Computed values for films with (110) faces: electron affinity and mean nearest-neighbour distance

For 13 films with (110) faces, the electron affinity and mean nearest-neighbour distance were calculated with PBEsol, using Quantum ESPRESSO 7.5, and are collected in the table below.

| crystal | crystal structure | film | electron affinity (eV) | mean nearest-neighbour distance (Å) |
|---|---|---|---|---|
| AlSb(110) | zinc blende | 10.9 Å | 4.439 | 2.651 |
| Ba2YTaO6(110) | Fm-3m | 8.9 Å | 3.001 | 2.142 |
| HgS(110) | – | 12 Å, S at the surface | 5.121 | 2.486 |
| Ti2C(110) | Fd-3m | 4.3 Å | 3.832 | 2.077 |
| BaO(110) | rock salt | 9.8 Å | 1.220 | 2.601 |
| GaP(110) | zinc blende | 9.6 Å | 4.461 | 2.336 |
| MgSiN2(110) | I-42d | 14.7 Å | 2.603 | 1.813 |
| YN(110) | rock salt | 10.3 Å | 2.418 | 2.267 |
| CuCl(110) | zinc blende | 5.6 Å | 3.892 | 2.243 |
| SiGeO4(110) | I4_1md | 4.3 Å | 5.482 | 1.743 |
| BaTe(110) | rock salt | 14.7 Å | 2.713 | 3.390 |
| SiO2(110) | rutile | 14.8 Å | 4.003 | 1.742 |
| ScPO4(110) | I4_1/amd | 4.7 Å | 3.637 | 1.643 |

The largest electron affinity belongs to SiGeO4(110), at 5.482 eV. The smallest electron affinity belongs to BaO(110), at 1.220 eV. No clear connection between the mean nearest-neighbour distance and the electron affinity can be read from this table. The mean nearest-neighbour distance of AlSb(110) (2.651 Å) is close to that of BaO(110) (2.601 Å). Their electron affinity, however, differs clearly, at 4.439 eV against 1.220 eV. If we take only the 3 crystals that contain barium, the mean electron affinity is 2.311 eV. The crystals outside this group give a mean of 3.989 eV.